Below are 11 point defects in crystals that contain germanium, each with its distance to the site's neighbours, change in volume per atom, gap between filled and empty levels and maximum atomic spin moment as calculated with r2SCAN in VASP 6.6.1.

| crystal | crystal structure | defect | mean distance to neighbours (Å) | change in volume (%) | gap between filled and empty levels (eV) | max. spin moment of an atom (μB) |
|---|---|---|---|---|---|---|
| Si2Ge3SnN8 | Pm | 6.25% C | 1.94 | 1.10 | 1.2 | 0.4 |
| Ge3Sn3N8 | P-6 | C-doped, cell of 28 atoms | 2.00 | 0.96 | 1.0 | 0.4 |
| TiGeO4 | I4_1/a | V-doped, cell of 24 atoms | 2.08 | -1.22 | 0.9 | 1.0 |
| GeCS4 | I-4 | Sb-doped, cell of 30 atoms | 2.55 | 3.22 | 0.5 | 0.1 |
| MgZnGeO4 | Imma | Cu-doped, cell of 28 atoms | 2.08 | -0.16 | 0.3 | 0.7 |
| GeO2 | Pbcn | 12.5% Ag | 2.04 | 3.44 | 0.1 | 0.4 |
| TiGe3O8 | C2/m | 11.1% Bi | 2.15 | 4.54 | 0.0 | 0.2 |
| SiGe3 | C2/m | Mn-doped, cell of 32 atoms | 2.44 | 0.70 | 0.0 | 3.6 |
| SiGe2 | C2/m | 25% Mn | 2.45 | 1.60 | 0.0 | 3.6 |
| MgGeN2 | R-3m | Ag-doped, cell of 28 atoms | 2.28 | 2.73 | 0.0 | 0.3 |
| Al4GeO8 | C2/m | Cd-doped, cell of 26 atoms | 2.18 | 5.98 | 0.0 | 0.3 |

Crystals with a larger maximum atomic spin moment mostly have a smaller change in volume per atom. The tendency does not hold between SiGe2 with 25% Mn and Cu-doped MgZnGeO4: the maximum atomic spin moment is 3.6 μB for SiGe2 with 25% Mn and 0.7 μB for Cu-doped MgZnGeO4, but the change in volume per atom is 1.60 % for SiGe2 with 25% Mn and -0.16 % for Cu-doped MgZnGeO4, so SiGe2 with 25% Mn has the larger change in volume per atom. Averaged over the 3 crystals that contain silicon, the maximum atomic spin moment is 2.5 μB, compared with 0.4 μB for the rest.